## Table of density and volume per atom for crystals of two elements

Here are 7 crystals of two elements with their density and volume per atom. The values come from PET-OMat-S calculations run in UPET 0.3.1. Mean atomic mass is listed for reference. It follows from the formula.

```
crystal,structure,density (g/cm³),volume per atom (Å³),mean atomic mass (u)
TaW,Cmm2,17.7,17.095,182.39
PdPt,P4/mmm,16.3,15.386,150.75
Cu2Au,cubic Laves,13.0,13.818,108.02
BaPd5,P6/mmm,9.3,19.883,111.57
CdSb,P4/mmm,6.7,28.880,117.09
BaZn2,Imma,5.2,28.605,89.36
CaBr2,fluorite,3.6,30.829,66.63
```

There is a rough inverse trend. A larger volume per atom usually comes with a lower density. This does not hold for TaW and Cu2Au, though: the volume per atom of TaW is larger (17.095 Å³ compared with 13.818 Å³), yet its density is higher than that of Cu2Au (17.7 g/cm³ compared with 13.0 g/cm³). Density is mean atomic mass over volume per atom. For TaW the volume per atom is larger than for Cu2Au, but the mean atomic mass is higher too, 182.39 u against 108.02 u, and by enough to make TaW the denser of the two. CaBr2 has the largest volume per atom in the table at 30.829 Å³, and Cu2Au the smallest at 13.818 Å³.